Below you will find 8 crystals of space group Pm-3n, together with their maximum lasting d-shell moment, Sommerfeld coefficient and quasiparticle mass enhancement. These numbers were calculated using w2dynamics and PBEsol+DMFT. The crystal structures used here had already been relaxed with r2SCAN, which is a different method. DMFT describes the paramagnet at 600 K.

```
crystal	max. lasting moment of a d shell (μB)	Sommerfeld coefficient γ (mJ/(K²·mol of atoms))	mass enhancement
Ta3Rh	0.033	1.11	1.0
Nb3Sb	0.049	1.04	1.1
PtMo3	0.136	2.95	1.1
Nb3Si	0.141	3.26	1.1
Nb3Al	0.194	4.80	1.1
Ti3Ir	0.199	4.72	1.2
V3Ge	0.301	5.99	1.3
V3Al	0.462	8.29	1.4
```

Of the crystals in the table, V3Al has the largest quasiparticle mass enhancement, at 1.4, and Ta3Rh has the smallest, at 1.0. In most cases, a crystal whose quasiparticle mass enhancement is larger also has a larger maximum lasting d-shell moment.